This table summarizes lattice parameter a and density of 11 crystals of space group I-4m2 that contain arsenic, as computed at the PBEsol+D3 level with SIESTA 5.4.2.

```
crystal     a (Å)  density (g/cm³)
Al3As2P    3.9717              3.3
Al2InAsP2  4.0101              3.7
Ga3As2N    3.7525              5.6
Ga3SbAs2   4.1235              5.4
RbMg2AsSe  4.6495              3.0
Ga3AsP2    3.9035              4.6
Ga3As2P    3.9586              4.9
Al2GaAs3   4.0176              4.2
GaIn2As3   4.2065              5.5
Ga3In2As5  4.1238              5.4
Al3SbAs2   4.1384              3.9
```

No clear relation between density and lattice parameter a is apparent in this table. We find the smallest lattice parameter a for Ga3As2N, 3.7525 Å, and the largest for RbMg2AsSe, 4.6495 Å.